Minimum optical phonon frequency, volume per atom and refractive index computed for a set of crystals that contain caesium

The table below lists the minimum optical phonon frequency, volume per atom and refractive index of 13 crystals that contain caesium, all calculated with r2SCAN in the unnamed plane-wave code.

```
crystal,structure,min. optical phonon at Γ (cm⁻¹),volume per atom (Å³),long-wavelength refractive index
Cs2ZrI6,Fm-3m,14,45.91,1.982
CsSnBr3,Pnma,-43,37.37,1.952
CsPbBr3,Pnma,19,38.48,1.906
Cs2PtBr6,Fm-3m,43,35.03,1.885
Cs2TeCl6,Fm-3m,46,32.84,1.766
Cs4TiGeCl12,R-3m,28,30.70,1.697
Cs2LiYCl6,Fm-3m,50,28.88,1.676
CsCdF3,cubic perovskite,85,17.94,1.585
Cs2YAgF6,Fm-3m,41,19.61,1.547
CsPH2O4,P2_1,45,14.67,1.521
CsCaF3,cubic perovskite,94,18.43,1.507
CsBe2BO3F2,R32,70,13.62,1.496
Cs2GeF6,Fm-3m,64,20.14,1.419
```

- Of all the entries, Cs2ZrI6 has the highest refractive index, at 1.982, and Cs2GeF6 has the lowest, at 1.419.
- There is a rough trend in the table: a higher refractive index mostly comes with a larger volume per atom.
- For CsCdF3 and Cs2GeF6 the rule breaks down. The refractive index is 1.585 for CsCdF3 and 1.419 for Cs2GeF6, while the volume per atom is 17.94 Å³ for CsCdF3 and 20.14 Å³ for Cs2GeF6, so the volume per atom of CsCdF3 is smaller.
- The 3 crystals that contain bromine have a mean refractive index of 1.914. The others average 1.620.

The table lists imaginary phonon frequencies as negative values. Where one occurs, the structure cannot be taken as stable in the form given. Whether all of these crystals can be made is not something these calculations reveal. Some of them exist only on paper.